### Films that contain antimony: ionisation energy and band gap

Here we collect calculated ionisation energy and band gap for 6 films that contain antimony. The calculations used PBEsol+D3 and were run in GPAW. We took the structures as relaxed with PBE and did not relax them again.

```
crystal,crystal structure,film,ionisation energy (eV),band gap (eV)
In3Sb2As(100),Imm2,4.6 Å,4.8,1.21
GaInSbAs(11-20),R3m,6.6 Å,4.7,0.22
Sb4Te3Se3(010),C2/m,8.3 Å,4.8,0.92
Al3Ga3Sb3As2P(10-10),P31m,18.8 Å,4.6,0.48
Al5Ga5Sb4As6(11-20),–,"10 Å, Sb at the surface",4.7,0.34
Ga3Sb2P(100),I-4m2,4.2 Å,4.8,0.59
```

The ionisation energy and the band gap tend to go together in this table: a higher ionisation energy usually comes with a larger band gap. GaInSbAs(11-20) and Al3Ga3Sb3As2P(10-10) go against this trend. GaInSbAs(11-20) has the higher ionisation energy of the two (4.7 eV against 4.6 eV), yet its band gap (0.22 eV) is smaller than that of Al3Ga3Sb3As2P(10-10) (0.48 eV). In3Sb2As(100) has the largest band gap in the table (1.21 eV), and GaInSbAs(11-20) the smallest (0.22 eV).